For 11 films with (111) faces, the surface energy, density of states near the Fermi level and work function below were calculated with PBEsol in VASP.

| crystal | crystal structure | film | surface energy (J/m²) | DOS within 0.2 eV of the Fermi level (states/eV per atom) | work function (eV) |
|---|---|---|---|---|---|
| LaPd3(111) | Cu3Au type | 4.8 Å | 1.2 | 0.333 | 3.4 |
| W(111) | bcc | 22.8 Å | 3.8 | 0.442 | 4.3 |
| TiPd3(111) | Cu3Au type | 8.9 Å | 1.9 | 0.463 | 5.1 |
| Al2Pt(111) | antifluorite | 6.8 Å | 1.3 | 0.464 | 4.2 |
| CaCd3(111) | Cu3Au type | 10.5 Å | 0.6 | 0.601 | 3.4 |
| Al2Au(111) | antifluorite | 6.9 Å | 1.2 | 0.614 | 4.5 |
| LaTl3(111) | Cu3Au type | 5.5 Å | 0.7 | 0.667 | 3.4 |
| GaFe3(111) | Cu3Au type | 8.3 Å | 2.2 | 0.955 | 4.9 |
| ScIr3(111) | Cu3Au type | 11.2 Å | 2.3 | 1.042 | 4.6 |
| Ni3Sn(111) | Cu3Au type | 6.4 Å | 1.6 | 1.348 | 4.8 |
| TaCo3(111) | Cu3Au type | 4.1 Å | 3.0 | 1.879 | 4.9 |

- The highest surface energy belongs to W(111), the lowest to CaCd3(111).
- Crystals with a higher surface energy mostly have a larger work function.
- Compare W(111) and TiPd3(111): the surface energy is 3.8 J/m² against 1.9 J/m², the work function 4.3 eV against 5.1 eV, so W(111) combines a higher surface energy with a work function that is smaller.